**Effective hole masses of crystals that contain selenium**

Listed below are 17 crystals that contain selenium. Their effective hole masses were calculated in VASP 6.6.1 with rSCAN. Structures were relaxed beforehand with PBE+D3(BJ). Mean atomic mass follows from the formula, not from the calculations.

```
crystal            hole mass (mₑ)  mean atomic mass (u)
Al4Se3S (P3m1)                0.5                  47.1
GaInSeS (R3m)                 0.3                  73.9
Cu2WSe2S2 (Fmm2)              0.7                  76.1
WMoSe2S2 (P-6m2)              0.7                  83.6
Sn2Se3S (C2/m)                0.6                  84.4
In2SeS (P-3m1)                0.3                  85.2
GaInSe2 (P6_3mc)              0.2                  85.6
W2Mo2Se5S3 (P3m1)             1.0                  87.6
In4Se3S (P3m1)                0.2                  91.0
Sb2Se3 (Pnma)                 0.4                  96.1
InSe (C2/m)                   0.3                  96.9
InSe (P-6m2)                  0.2                  96.9
WSe2 (P6_3/mmc)               0.8                 113.9
W3MoTe2Se6 (Pmm2)             0.9                 114.7
WMoTe2Se2 (Imm2)              1.2                 115.5
W3MoTe4Se4 (Cm)               1.1                 122.8
BiSb3Te4Se2 (Pm)              0.1                 124.3
```

WMoTe2Se2 has the largest effective hole mass (1.2 mₑ), and BiSb3Te4Se2 has the smallest effective hole mass (0.1 mₑ). Effective hole mass shows no clear dependence on mean atomic mass among these crystals. Mean effective hole mass: 0.9 mₑ for the 7 crystals that contain tungsten, 0.3 mₑ for the rest. The mean atomic mass of W3MoTe4Se4 (122.8 u) is close to that of BiSb3Te4Se2 (124.3 u), while their effective hole mass differs clearly, 1.1 mₑ against 0.1 mₑ.